### The defect formation energy, outward shift of the neighbours and maximum shift of a host atom of cobalt vacancies as calculated

I used UPET 0.3.1 with PET-OMat-S to calculate the defect formation energy, outward shift of the neighbours and maximum shift of a host atom of 10 cobalt vacancies. The table collects the results.

```
crystal,crystal structure,defect,defect formation energy (eV),mean outward shift of neighbours (Å),max. shift of a host atom (Å)
FeCo2WSb2,Pmma,"Co vacancy (next to 2 Fe, 5 Sb and 4 W), cell of 23 atoms",-0.08,-0.026,0.20
Co2Ir,Immm,"Co vacancy, +4.5% biaxial strain in the (010) plane, cell of 23 atoms",1.54,-0.024,0.18
Cr2CoNiSb2,R3m,"Co vacancy, cell of 23 atoms",0.85,-0.060,0.09
VAlCo2,Heusler,"Co vacancy, cell of 31 atoms",1.63,-0.060,0.09
TaNbCo6,P-6m2,"Co vacancy (site 1 of 2), cell of 23 atoms",1.86,-0.011,0.08
AlCo,CsCl type,"Co vacancy, cell of 31 atoms",1.39,-0.062,0.06
CoSb3,Im-3,"Co vacancy, cell of 31 atoms",2.12,-0.029,0.06
YGa5Co,P4/mmm,"Co vacancy, cell of 27 atoms",1.61,-0.054,0.06
TiCoSb,half-Heusler,"Co vacancy, cell of 23 atoms",2.02,-0.041,0.04
CoRu2Mo,P4/mmm,"Co vacancy, cell of 31 atoms",2.53,0.005,0.02
```

Where the defect formation energy is higher, the maximum shift of a host atom tends to be smaller. I note the Co vacancy in VAlCo2 and the Co vacancy in AlCo as one departure from the rule. The defect formation energy of the Co vacancy in VAlCo2 (1.63 eV) is higher than that of the Co vacancy in AlCo (1.39 eV), and still its maximum shift of a host atom, 0.09 Å, is larger than 0.06 Å. No crystal here has a defect formation energy above that of the Co vacancy in CoRu2Mo (2.53 eV) or below that of the Co vacancy in FeCo2WSb2 (−0.08 eV).

All defects are treated as neutral. Their energies refer to exchange of atoms with the pure elements.